Here we look at 7 crystals that contain silicon. Their maximum zone-centre phonon frequency without LO shift, refractive index and minimum direct gap were calculated with LDA, using VASP, and are collected in the table.

```
crystal,structure,"max. phonon at Γ, no LO shift (cm⁻¹)",long-wavelength refractive index,minimum direct gap (eV)
SiGeSe2S2,C2,515.63,2.7,1.604
K2SiF6,Fm-3m,747.37,1.4,7.809
Zr5SiN8,I-4,780.91,3.0,1.550
SiGeO4,I4_1md,900.44,1.9,3.299
HfSiO4,I4_1md,916.48,2.1,3.185
SiGeSnN4,P2_1/m,978.37,2.3,1.924
SiO2,C222_1,1254.76,1.5,5.508
```

The ranking by refractive index and the ranking by minimum direct gap are exact reverses of each other. The 3 crystals that contain oxygen have a mean refractive index of 1.8. The others have a mean of 2.4. The highest refractive index in the table is that of Zr5SiN8, at 3.0. At the other end stands K2SiF6, with 1.4.